# Computed defect formation energy and gap between filled and empty levels, oxygen interstitials in crystals that contain oxygen

Below are defect formation energy and gap between filled and empty levels of 10 oxygen interstitials in crystals that contain oxygen. All values come from r2SCAN calculations run in the unnamed plane-wave code.

| crystal | crystal structure | defect | defect formation energy (eV) | gap between filled and empty levels (eV) |
|---|---|---|---|---|
| Ba2ZrTiO6 | Pmm2 | O interstitial, cell of 41 atoms | 1.23 | 2.87 |
| BaSnP2O8 | C2/m | O interstitial, cell of 37 atoms | 2.02 | 4.74 |
| SnSiO4 | Cmmm | O interstitial, cell of 25 atoms | 1.99 | 3.15 |
| MgZnO2 | R3m | O interstitial, cell of 29 atoms | 1.54 | 2.39 |
| MgO | wurtzite | O interstitial, cell of 37 atoms | 1.50 | 4.04 |
| Al2Ga2GeO8 | C2/m | O interstitial, cell of 40 atoms | 2.65 | 3.57 |
| Al2O3 | C2/m | O interstitial, cell of 61 atoms | 2.51 | 4.88 |
| LiLa2FeO6 | R-3 | O interstitial, cell of 41 atoms | 1.94 | 1.10 |
| Ba2TaBiO6 | R-3 | O interstitial, cell of 41 atoms | 0.75 | 3.10 |
| SnO2 | P4_2/mnm | O interstitial, cell of 25 atoms | 2.55 | 1.79 |

Across these entries the gap between filled and empty levels and the defect formation energy vary without a clear pattern between them. Crystals that contain barium, 3 in all, show a mean defect formation energy of 1.33 eV. For the others the mean is 2.10 eV. The gap between filled and empty levels of the O interstitial in SnSiO4 is 3.15 eV, that of the O interstitial in Ba2TaBiO6 is 3.10 eV, nearly the same. The defect formation energy is 1.99 eV for the O interstitial in SnSiO4 but 0.75 eV for the O interstitial in Ba2TaBiO6. Of all entries, the O interstitial in Al2Ga2GeO8 has the highest defect formation energy at 2.65 eV, while the O interstitial in Ba2TaBiO6 has the lowest at 0.75 eV.